What follows is a table of 14 films with (100) faces together with their minimum direct gap, ionisation energy and electron affinity, each value calculated with PBE in GPAW 26.7.0. The geometries entering the workflow had already been relaxed using LDA, not the method of the property calculations.

```
crystal,crystal structure,film,minimum direct gap (eV),ionisation energy (eV),electron affinity (eV)
Bi2TeO2(100),I4/mmm,7.9 Å,1.1,4.062,3.466
In4Se3(100),Pnnm,12.1 Å,0.3,4.205,4.008
GaIn3Te4(100),I-42m,8.2 Å,0.5,4.667,4.280
ScIn3Te4(100),–,"8 Å, Te at the surface",0.8,4.914,4.277
ScIn3Te2Se2(100),–,"8 Å, Se at the surface",1.0,5.407,4.549
GaTlSe2(100),I4/mcm,3.9 Å,1.0,5.468,4.486
ScIn3Te2S2(100),–,"8 Å, S at the surface",1.0,5.617,4.707
Cd2SeS(100),Pmn2_1,8.3 Å,1.8,5.898,4.098
ZrTiO4(100),I-4m2,7.7 Å,3.3,6.711,3.623
AlGaO3(100),C2/m,17.3 Å,3.4,6.729,3.303
Ga2O3(100),C2/m,17.7 Å,2.5,6.940,4.452
HfSnO4(100),Cmmm,10.1 Å,1.2,7.276,6.116
TiSnO4(100),I-4m2,3.8 Å,3.4,7.629,4.656
CO2(100),P4_12_12,9.9 Å,4.4,7.699,3.365
```

Looking at the ionisation energy column, CO2(100) stands at the top with 7.699 eV, whereas Bi2TeO2(100), at 4.062 eV, has the lowest ionisation energy of the table. In general, a higher ionisation energy goes along with a larger minimum direct gap in these crystals, with some exceptions. One exception is ScIn3Te4(100) compared with Bi2TeO2(100). Although the ionisation energy of ScIn3Te4(100) is higher, at 4.914 eV against 4.062 eV, its minimum direct gap of 0.8 eV is smaller than the 1.1 eV of Bi2TeO2(100). If the crystals that contain tellurium are taken separately, their 5 values of ionisation energy average 4.933 eV, whereas the others average 6.506 eV.